Crystals of space group Immm that contain carbon: mean nearest-neighbour distance and lattice parameter b

Listed below are 16 crystals of space group Immm that contain carbon together with their mean nearest-neighbour distance and lattice parameter b. The values come from SevenNet-0 calculations performed in SevenNet.

```
crystal    mean nearest-neighbour distance (Å)  b (Å)
Sc3CoC4                                   1.88  4.332
Sc3FeC4                                   1.87  4.351
Sc3NiC4                                   1.87  4.379
Ti2NbC3                                   2.18  4.394
Ta2CrC3                                   2.18  4.409
TiTa2C3                                   2.21  4.433
Sc3IrC4                                   1.89  4.449
TiNb2C3                                   2.21  4.451
HfTi2C3                                   2.19  4.465
Ta2NbC3                                   2.23  4.490
Hf2Nb3CN4                                 2.23  4.492
TaNb2C3                                   2.24  4.496
Sc3RuC4                                   1.89  4.502
ZrTa2C3                                   2.25  4.554
Zr3CN2                                    2.32  4.650
Zr2HfC3                                   2.34  4.699
```

The largest lattice parameter b in the table belongs to Zr2HfC3 (4.699 Å), and the smallest to Sc3CoC4 (4.332 Å). Crystals with a larger mean nearest-neighbour distance tend to have a larger lattice parameter b as well, although the trend is not without exceptions. A case that does not fit is the comparison of TiTa2C3 (mean nearest-neighbour distance 2.21 Å, lattice parameter b 4.433 Å) with Sc3RuC4 (mean nearest-neighbour distance 1.89 Å, lattice parameter b 4.502 Å), where the larger mean nearest-neighbour distance is accompanied by a smaller lattice parameter b. Averaged over the 3 crystals that contain zirconium, the lattice parameter b is 4.634 Å. The remaining crystals average 4.434 Å.